Calculated density and effective electron mass of crystals of space group Pm

We calculate the density and effective electron mass of 10 crystals of space group Pm with PBEsol, using VASP 6.6.1, and collect the values in the table below.

| crystal | density (g/cm³) | electron mass (mₑ) |
|---|---|---|
| Mg2Zn2CdTe5 | 4.9 | 0.1 |
| Mg7ZnCd2Te10 | 4.4 | 0.1 |
| YGa2BN4 | 5.4 | 0.2 |
| Ca2TeSeO6 | 4.5 | 1.7 |
| MgZn2CdS4 | 3.8 | 0.2 |
| LiAuH2S2 | 4.8 | 0.2 |
| Li2H2SO | 1.7 | 0.8 |
| NaLiHf4Bi2O12 | 8.8 | 0.9 |
| Zn2Pb2Te3S | 6.9 | 0.1 |
| Bi4IBr3O4 | 7.9 | 0.6 |

In this table, the effective electron mass and the density show no clear relation. Li2H2SO marks the lower end of the density values with 1.7 g/cm³, and NaLiHf4Bi2O12 the upper end with 8.8 g/cm³.